## Point defects in crystals that contain germanium: density of states near the Fermi level and maximum atomic spin moment

The table lists the density of states near the Fermi level and maximum atomic spin moment of 12 point defects in crystals that contain germanium, calculated with PBEsol in VASP 6.6.1.

```
crystal	crystal structure	defect	DOS within 0.4 eV of the Fermi level (states/eV per atom)	max. spin moment of an atom (μB)
Gd2Zn6Ge3	P-62m	16.7% Li	0.4	6.8
GeFe2O4	spinel	Al-doped, cell of 28 atoms	0.4	3.6
MnAlGe	P4/nmm	Mn-on-Al antisite, cell of 24 atoms	0.6	3.0
Fe2CoGe	F-43m	Si-doped, cell of 32 atoms	0.6	2.7
VGe3	Pm-3n	25% Hf	0.7	1.6
Fe6Ge2B	P-62m	Fe vacancy (13-fold site), cell of 26 atoms	0.7	2.2
PdIrGe	P4/nmm	Co-doped, cell of 24 atoms	0.8	0.6
LaNi2Ge2	I4/mmm	Fe-doped, cell of 25 atoms	0.8	1.8
Fe3Ge2	P-6m2	5.56% Al	0.8	2.0
FeGe	P2_13	Mn-doped, cell of 32 atoms	0.8	2.1
Co5Ru2Si2Ge2	P3m1	6.67% Al	0.9	1.3
Fe3Ge	Cu3Au type	12.5% As	0.9	2.1
```

Crystals with a higher density of states near the Fermi level mostly have a smaller maximum atomic spin moment. Fe3Ge with 12.5% As runs against this tendency: its density of states near the Fermi level is higher than that of VGe3 with 25% Hf (0.9 states/eV per atom against 0.7 states/eV per atom), yet its maximum atomic spin moment is larger (2.1 μB against 1.6 μB). The maximum atomic spin moment ranges from 0.6 μB for Co-doped PdIrGe to 6.8 μB for Gd2Zn6Ge3 with 16.7% Li.